# Density and mean nearest-neighbour distance of crystals of two elements

Below are 11 crystals of two elements with their density and mean nearest-neighbour distance. The values come from PET-OMat-S calculations run in UPET. The mean atomic mass is given for reference. It is derived from the formula, not computed.

| crystal | mean atomic mass (u) | density (g/cm³) | mean nearest-neighbour distance (Å) |
|---|---|---|---|
| GeO2 (C2/c) | 35 | 3.485 | 1.751 |
| CoPd (C2/m) | 83 | 10.310 | 2.516 |
| Fe4Ni (Fmmm) | 56 | 8.206 | 2.446 |
| KC8 (P6/mmm) | 15 | 1.971 | 1.611 |
| AgRh (P4/mmm) | 105 | 10.991 | 2.738 |
| RhMo3 (P-6m2) | 98 | 10.504 | 2.739 |
| W3O8 (Cmmm) | 62 | 8.445 | 1.965 |
| Li2Pt3 (R-3m) | 120 | 13.934 | 2.625 |
| YNi (CsCl type) | 74 | 6.361 | 2.925 |
| NiRu5 (P-6m2) | 94 | 11.670 | 2.609 |
| CuAg (P2_1/m) | 86 | 9.585 | 2.605 |

As a rule here, the mean atomic mass is higher in crystals whose mean nearest-neighbour distance is larger. Not every crystal fits. YNi has the larger mean nearest-neighbour distance (2.925 Å, against 2.625 Å for Li2Pt3) but the lower mean atomic mass (74 u, against 120 u). At one end of the mean nearest-neighbour distance column stands YNi with 2.925 Å. At the other end stands KC8 with 1.611 Å.